Summary of calculated Debye temperature, minimum optical phonon frequency and density in crystals of space group I-4

For 10 crystals of space group I-4, the table gives the Debye temperature, minimum optical phonon frequency and density. These are calculated values, obtained with MACE-MPA-0 in MACE.

```
crystal    elastic Debye temperature (K)  min. optical phonon at Γ (cm⁻¹)  density (g/cm³)
Al2CuAgS4                          306.4                             48.2            3.627
LiCdPO4                            340.0                            131.5            3.680
Zn4SiGeO8                          426.5                             92.8            4.749
Cu4SiGeO8                          314.7                             75.9            4.786
Zn4SiSnO8                          373.3                             79.7            4.936
Ga2CdO4                            319.6                             95.0            4.971
Ga4InSb4P                          238.8                             62.2            5.276
Ga4InSb5                           222.9                             63.6            5.374
Cd4SiGeO8                          232.2                             55.1            5.467
AlAgPbTe4                          110.2                             27.6            5.685
```

The Debye temperature is highest for Zn4SiGeO8, with 426.5 K, and lowest for AlAgPbTe4, with 110.2 K. As a rule, the minimum optical phonon frequency is higher where the Debye temperature is higher, with some exceptions. Compare Al2CuAgS4 and Ga4InSb5. The Debye temperature is higher for Al2CuAgS4 (306.4 K against 222.9 K), but the minimum optical phonon frequency of Al2CuAgS4 is lower (48.2 cm⁻¹ against 63.6 cm⁻¹), contrary to the trend. Taking only the 6 crystals that contain oxygen, the mean Debye temperature is 334.4 K. The remaining crystals average 219.6 K. Calculations of this kind do not show whether all of these crystals can be made. Some of them exist only on paper.